### A table of electron affinity and ionisation energy for films with (100) faces

In this section we turn to 15 films with (100) faces, whose electron affinity and ionisation energy were calculated with LDA using SIESTA and are set out in the table below. Before these calculations were made, the structures had been relaxed with a different method, PBE.

```
crystal,crystal structure,film,electron affinity (eV),ionisation energy (eV)
Al5AsP4(100),I-4,17.6 Å,4.608,5.106
SnO2(100),P4_2/nmc,7.2 Å,6.799,7.054
Y2ScInN4(100),I4/mmm,7.2 Å,3.426,3.563
HfWO4(100),P-1,10.0 Å,3.592,3.645
ZrO2(100),Pca2_1,5.3 Å,3.883,7.471
CaZrO3(100),Pnma,8.7 Å,2.456,6.122
Al2Ga3As5(100),Imm2,6.1 Å,4.934,5.279
Al2Ga3Sb2As3(100),I-4m2,8.4 Å,4.168,4.885
Zn4CdS5(100),I-4m2,7.8 Å,4.034,6.185
NaAg4Br5(100),C2/m,12.0 Å,5.430,6.215
Ag2S(100),Cmcm,9.2 Å,4.126,5.985
AlIn2SbAs2(100),Imm2,6.5 Å,4.680,5.010
Zn5TeSe4(100),I-4m2,8.3 Å,3.893,5.563
Ge3Sn(100),Pmn2_1,"4.2 Å, H-capped",2.961,5.474
ZnHg2Te2Se(100),I-4m2,9.0 Å,4.532,5.378
```

The ionisation energy and the electron affinity of these crystals do not appear to be related in any clear way. Among these crystals the ionisation energy is highest for ZrO2(100), at 7.471 eV, and lowest for Y2ScInN4(100), at 3.563 eV.